**Calculated formation energy, density of states near the Fermi level and band gap for crystals that contain rubidium**

Recorded below are the formation energy, density of states near the Fermi level and band gap of 6 crystals that contain rubidium. Every value was calculated with r2SCAN using VASP.

| crystal | structure | formation energy (eV/atom) | DOS within 0.2 eV of the Fermi level (states/eV per atom) | band gap (eV) |
|---|---|---|---|---|
| RbN3 | I4/mcm | 1.1695 | 1.4 | 0.000 |
| Rb2Cu3S4 | Fmmm | -0.5970 | 0.9 | 0.000 |
| RbWAs2F | P4/mmm | -0.5774 | 0.6 | 0.000 |
| Rb2ZnCuCl6 | P-3m1 | -1.5232 | 0.4 | 0.000 |
| RbV2BiO6 | I-42m | -2.1246 | 0.3 | 0.000 |
| RbHgBr3 | cubic perovskite | -1.2122 | 0.1 | 0.000 |

RbN3 shows the highest formation energy in the table (1.1695 eV/atom), RbV2BiO6 the lowest (-2.1246 eV/atom). Sorting the table by formation energy shows the density of states near the Fermi level increasing for the most part. The tendency fails for RbWAs2F relative to Rb2Cu3S4: the formation energy is higher for RbWAs2F (-0.5774 eV/atom, as against -0.5970 eV/atom), whereas the density of states near the Fermi level is lower (0.6 states/eV per atom, as against 0.9 states/eV per atom). It should be borne in mind that these calculations say nothing about whether every crystal listed can be synthesised. Some are known only on paper.